**Crystals of three elements: band gaps**

We calculated the band gaps of 16 crystals of three elements with revPBE, using Elk, and collected the results in the table below. Relaxation of the structures was done separately, with LDA. Unlike the other columns, the mean atomic mass needs no calculation. The formula gives it.

| crystal | band gap (eV) | mean atomic mass (u) |
|---|---|---|
| WBC (P-6m2) | 0.00 | 69 |
| MoBC (P-6m2) | 0.00 | 40 |
| Ga4CuRu (Pmmm) | 0.00 | 74 |
| In4SbAs3 (P-43m) | 0.00 | 101 |
| In4SbP3 (P-43m) | 0.20 | 84 |
| ScNiSb (half-Heusler) | 0.31 | 75 |
| ScPdSb (half-Heusler) | 0.31 | 91 |
| Sc4InN5 (R-3m) | 0.48 | 36 |
| In3AsP2 (I-4m2) | 0.53 | 80 |
| ScPtSb (half-Heusler) | 0.72 | 121 |
| GaAlAs2 (R3m) | 1.09 | 62 |
| Ga3AsP2 (I-4m2) | 1.48 | 58 |
| PbTiO3 (cubic perovskite) | 1.58 | 61 |
| SnPbO3 (cubic perovskite) | 1.88 | 75 |
| PbZrO3 (cubic perovskite) | 2.54 | 69 |
| HfPbO3 (cubic perovskite) | 2.55 | 87 |

Ga4CuRu and SnPbO3 are almost level in mean atomic mass, at 74 u and 75 u. In band gap they are well apart, at 0.00 eV and 1.88 eV. Knowing the mean atomic mass of a crystal in this table says little about its band gap. Crystals that contain lead (4 of them) average 2.14 eV in band gap, against 0.43 eV for the remainder.